I calculated the density and mean nearest-neighbour distance of 18 crystals that contain platinum with PBEsol, using VASP, and the values are collected below.

| crystal | density (g/cm³) | mean nearest-neighbour distance (Å) |
|---|---|---|
| CuPt3 (P-6m2) | 18.8 | 2.6516 |
| NiPtW (Imm2) | 17.8 | 2.6254 |
| NdPt3 (Cu3Au type) | 17.5 | 2.9019 |
| NiPt (P-3m1) | 16.1 | 2.5096 |
| Fe3CoPt2 (P3m1) | 13.3 | 2.5235 |
| HfPtSi2 (Pmn2_1) | 11.7 | 2.5726 |
| PdPt3Si3Ge (Pm) | 11.6 | 2.4367 |
| Pt2TeS (P2_1/m) | 11.2 | 2.3803 |
| LiPt4Bi2P (P4/mmm) | 10.8 | 2.5672 |
| PtSn2 (fluorite) | 10.7 | 2.7962 |
| MnPtTe2 (Pmma) | 10.2 | 2.7364 |
| Pt2WTe6 (C2/m) | 9.9 | 2.6870 |
| LaGa3Pt (I4mm) | 9.2 | 2.6178 |
| BaSrPt2As2 (P-3m1) | 8.7 | 2.7649 |
| Zr2PdPtSi4 (Pm) | 8.0 | 2.5668 |
| Rb2Pt3Se4 (Fmmm) | 7.3 | 2.7222 |
| VNi2PtSi4 (Pm) | 7.3 | 2.3113 |
| Zr3PtSi4 (Pm) | 7.1 | 2.5387 |

NdPt3 has the largest mean nearest-neighbour distance in the table (2.9019 Å), and VNi2PtSi4 has the smallest mean nearest-neighbour distance (2.3113 Å). There is no clear pattern connecting the density with the mean nearest-neighbour distance in these data.